**Crystals of three elements: minimum direct gaps**

I computed minimum direct gaps for 15 crystals of three elements with PW91, using Quantum ESPRESSO 7.5. The results are in the table. Structural relaxation was done separately, with PBE. The mean atomic mass column comes straight from the formula.

| crystal | structure | mean atomic mass (u) | minimum direct gap (eV) |
|---|---|---|---|
| MgSiN2 | I-42d | 20.1 | 3.74 |
| ScAlN2 | P4/mmm | 25.0 | 0.78 |
| Sc3Al2N5 | R-3m | 25.9 | 1.33 |
| YScO3 | R-3c | 36.4 | 3.42 |
| LaBO3 | P2_1/m | 39.5 | 4.37 |
| Zr3Ge3N8 | R-3m | 43.1 | 1.50 |
| GaInO3 | R32 | 46.5 | 1.58 |
| ScInN2 | P4/mmm | 46.9 | 0.63 |
| NaTaO3 | Cmcm | 50.4 | 4.02 |
| Zr2HfO6 | C2 | 50.8 | 4.70 |
| Zr3Sn3N8 | R-3m | 53.0 | 1.76 |
| KTaO3 | Cmcm | 53.6 | 4.13 |
| InAgO2 | R-3m | 63.7 | 0.90 |
| K6CdTe4 | P6_3mc | 77.9 | 1.67 |
| Al4BiSb3 | P-4m2 | 85.3 | 0.71 |

I find no clear relation between the mean atomic mass and the minimum direct gap in this table.